Distance to the site's neighbours and change in volume per atom for a set of point defects in crystals that contain aluminium

This table holds calculated distance to the site's neighbours and change in volume per atom for 8 point defects in crystals that contain aluminium. The calculations used MACE-MPA-0 and were run in MACE.

| crystal | crystal structure | defect | mean distance to neighbours (Å) | change in volume (%) |
|---|---|---|---|---|
| Al2AsP | P-4m2 | Ga-doped, cell of 32 atoms | 2.44 | 0.1 |
| Ti2AlN | P6_3/mmc | Pb-doped, cell of 32 atoms | 2.95 | 1.7 |
| Al6C3N2 | R-3m | Si-doped, cell of 44 atoms | 1.88 | 0.0 |
| AlFe3 | Fm-3m | In-doped, cell of 32 atoms | 2.60 | 2.0 |
| AlGa3In2As6 | P3m1 | 11.1% Si | 2.45 | -0.6 |
| AlIn4P5 | R3m | Ge-doped, cell of 30 atoms | 2.60 | 0.6 |
| Al2Ni | CdI2 type | 25% Cd | 2.72 | 7.3 |
| Al8As5P3 | Cm | C-doped, cell of 32 atoms | 2.02 | -3.3 |

A larger change in volume per atom tends to go with a larger distance to the site's neighbours. This is a tendency, not a strict rule. Ga-doped Al2AsP and AlGa3In2As6 with 11.1% Si go against this tendency. Ga-doped Al2AsP has the larger change in volume per atom of the two (0.1 % against -0.6 %). Yet its distance to the site's neighbours is smaller: 2.44 Å against 2.45 Å. Averaged over the 3 crystals that contain arsenic, the change in volume per atom is -1.3 %. Over the remaining crystals it is 2.3 %. Al2Ni with 25% Cd has the largest change in volume per atom in the table, at 7.3 %. C-doped Al8As5P3 has the smallest, at -3.3 %.